# Results for films with (100) faces, mean nearest-neighbour distance and electron affinity

For 12 films with (100) faces, I calculated mean nearest-neighbour distance and electron affinity with PBEsol in GPAW, and the table collects them.

```json
[
  {"crystal": "GeO2(100)", "crystal structure": "rutile", "film": "13.3 Å", "mean nearest-neighbour distance (Å)": 1.87, "electron affinity (eV)": 6.471},
  {"crystal": "Al6SbAs2P3(100)", "crystal structure": "C2", "film": "6.0 Å", "mean nearest-neighbour distance (Å)": 2.39, "electron affinity (eV)": 5.194},
  {"crystal": "AlInTl2Se4(100)", "crystal structure": "I-42m", "film": "8.0 Å", "mean nearest-neighbour distance (Å)": 2.64, "electron affinity (eV)": 4.835},
  {"crystal": "Rb3Tl2AuS3(100)", "crystal structure": "–", "film": "10 Å, Tl at the surface", "mean nearest-neighbour distance (Å)": 2.84, "electron affinity (eV)": 4.460},
  {"crystal": "Si2Ge3C(100)", "crystal structure": "Imm2", "film": "3.6 Å", "mean nearest-neighbour distance (Å)": 2.11, "electron affinity (eV)": 4.393},
  {"crystal": "MgHg2SeS2(100)", "crystal structure": "I-4m2", "film": "6.3 Å", "mean nearest-neighbour distance (Å)": 2.49, "electron affinity (eV)": 4.364},
  {"crystal": "Te2Se(100)", "crystal structure": "C2", "film": "14.4 Å", "mean nearest-neighbour distance (Å)": 2.66, "electron affinity (eV)": 4.210},
  {"crystal": "Ti2CO2(100)", "crystal structure": "I-4m2", "film": "8.2 Å", "mean nearest-neighbour distance (Å)": 1.89, "electron affinity (eV)": 4.013},
  {"crystal": "Sr2Li2TeC(100)", "crystal structure": "Pmn2_1", "film": "6.2 Å", "mean nearest-neighbour distance (Å)": 2.43, "electron affinity (eV)": 2.900},
  {"crystal": "BaZnSO(100)", "crystal structure": "Cmcm", "film": "3.9 Å", "mean nearest-neighbour distance (Å)": 2.15, "electron affinity (eV)": 2.210},
  {"crystal": "RbLiSe(100)", "crystal structure": "P4/nmm", "film": "20.5 Å", "mean nearest-neighbour distance (Å)": 2.85, "electron affinity (eV)": 1.823},
  {"crystal": "Sr2ZrTiO6(100)", "crystal structure": "I4/m", "film": "5.6 Å", "mean nearest-neighbour distance (Å)": 2.00, "electron affinity (eV)": 1.791}
]
```

Of all entries, RbLiSe(100) shows the largest mean nearest-neighbour distance, 2.85 Å, and GeO2(100) the smallest, 1.87 Å. There's no obvious connection between electron affinity and mean nearest-neighbour distance in these numbers. The electron affinity of Rb3Tl2AuS3(100) (4.460 eV) is close to that of Si2Ge3C(100) (4.393 eV). Their mean nearest-neighbour distance, however, is 2.84 Å and 2.11 Å respectively.